Elastic constant C44, density, transverse speed of sound and Poisson's ratio for crystals of four elements

The data set covers 15 crystals of four elements. For each crystal it gives elastic constant C44, density, transverse speed of sound and Poisson's ratio, calculated with PET-MAD-S 1.6 using UPET.

```
crystal             C44 (GPa)  density (g/cm³)  transverse speed of sound (km/s)  Poisson's ratio
ScAl2GaN4 (P-42m)       126.6              4.0                             4.714             0.29
HfTiCN (P4/mmm)         144.6              9.5                             4.221             0.23
GaB6Sb2As5 (R3m)         74.1              5.5                             3.935             0.19
ZrHfCN (P-6m2)          108.0             10.0                             3.775             0.23
V2SiAs2S2 (P-6m2)        51.5              4.6                             2.887             0.32
AlGa2BiAs2 (I-4m2)       48.3              5.7                             2.514             0.24
AgIrRuMo (P3m1)          44.0             13.8                             2.361             0.34
Ge2SnTe2Se (P-3m1)       45.1              6.1                             2.167             0.24
NaCu2SbS4 (I-42m)        18.5              3.8                             2.095             0.36
K2ZnCdSb2 (P-6m2)        12.9              4.2                             2.088             0.20
LuYCuOs (F-43m)          42.8             11.1                             1.833             0.34
YZnAgP2 (P3m1)            4.7              5.6                             1.770             0.40
CsGeI2Cl (P4/mmm)        11.3              4.4                             1.679             0.26
Lu4AsPSe3 (P-6m2)        11.5              7.5                             1.639             0.37
La2InAu2Ge (P3m1)        36.7              9.4                             1.603             0.35
```

The elastic constant C44 ranges from 4.7 GPa for YZnAgP2 to 144.6 GPa for HfTiCN. A higher transverse speed of sound tends to go with a higher elastic constant C44. Compare YZnAgP2 with La2InAu2Ge. The transverse speed of sound of YZnAgP2, 1.770 km/s, is higher than the 1.603 km/s of La2InAu2Ge. The elastic constant C44 of YZnAgP2, 4.7 GPa, is lower than the 36.7 GPa of La2InAu2Ge. This goes against the tendency. The tendency also fails for NaCu2SbS4 and LuYCuOs. NaCu2SbS4 has the higher transverse speed of sound of the two, with 2.095 km/s compared to 1.833 km/s. Its elastic constant C44 of 18.5 GPa is nevertheless lower than the 42.8 GPa of LuYCuOs. The 3 crystals that contain nitrogen have a mean elastic constant C44 of 126.4 GPa. The others have a mean of 33.5 GPa.